### Calculated minimum direct gap and mean nearest-neighbour distance of crystals that contain carbon

The table lists the minimum direct gap and mean nearest-neighbour distance of 7 crystals that contain carbon, calculated with PBE in CP2K. The mean atomic mass is not a calculated result. It follows from the formula.

| crystal | structure | mean atomic mass (u) | minimum direct gap (eV) | mean nearest-neighbour distance (Å) |
|---|---|---|---|---|
| CO2 | C222_1 | 14.7 | 6.9 | 1.401 |
| TiSi5C6 | P31m | 21.7 | 1.9 | 1.899 |
| SnC7 | P-43m | 25.3 | 1.6 | 1.717 |
| Si11C | C2 | 26.7 | 0.5 | 2.176 |
| Sc2CS | R3m | 33.5 | 0.8 | 2.216 |
| Si2PbC3 | P3m1 | 49.9 | 1.6 | 1.936 |
| TaInC2 | P6_3mc | 79.9 | 1.1 | 2.062 |

A larger mean nearest-neighbour distance mostly goes with a smaller minimum direct gap in this table. Compare TiSi5C6 and SnC7: mean nearest-neighbour distance 1.899 Å against 1.717 Å, minimum direct gap 1.9 eV against 1.6 eV. Despite the larger mean nearest-neighbour distance, TiSi5C6 has the larger minimum direct gap. The largest minimum direct gap belongs to CO2, at 6.9 eV. The smallest minimum direct gap belongs to Si11C, at 0.5 eV.